The density of states near the Fermi level and net spin moment per atom reported here for 7 crystals that contain indium are calculated values. They were obtained with FLEUR MaX-R8.1, using PBE. The structures used here were obtained from a previous relaxation with LDA. Mean atomic masses were obtained from the chemical formulas rather than from the calculations.

```
crystal	structure	DOS within 0.2 eV of the Fermi level (states/eV per atom)	net moment per atom (μB)	mean atomic mass (u)
RbInCuN2	P-4m2	0.9	0.0	58.37
In2CoNi	P4/mmm	0.5	0.1	86.82
InCoCuAu	F-43m	0.7	0.2	108.57
InCoCuPd	F-43m	1.2	0.3	85.93
Ce3In	Cu3Au type	3.0	0.5	133.80
GaInCo4	P-6m2	1.7	0.6	70.05
InTlCo4	P-6m2	1.8	0.7	92.49
```

Where the density of states near the Fermi level is higher, the net spin moment per atom is mostly larger too. An exception to this trend is RbInCuN2: its density of states near the Fermi level is higher than that of In2CoNi (0.9 states/eV per atom vs 0.5 states/eV per atom), yet its net spin moment per atom is smaller (0.0 μB vs 0.1 μB). The net spin moment per atom ranges from 0.0 μB for RbInCuN2 to 0.7 μB for InTlCo4.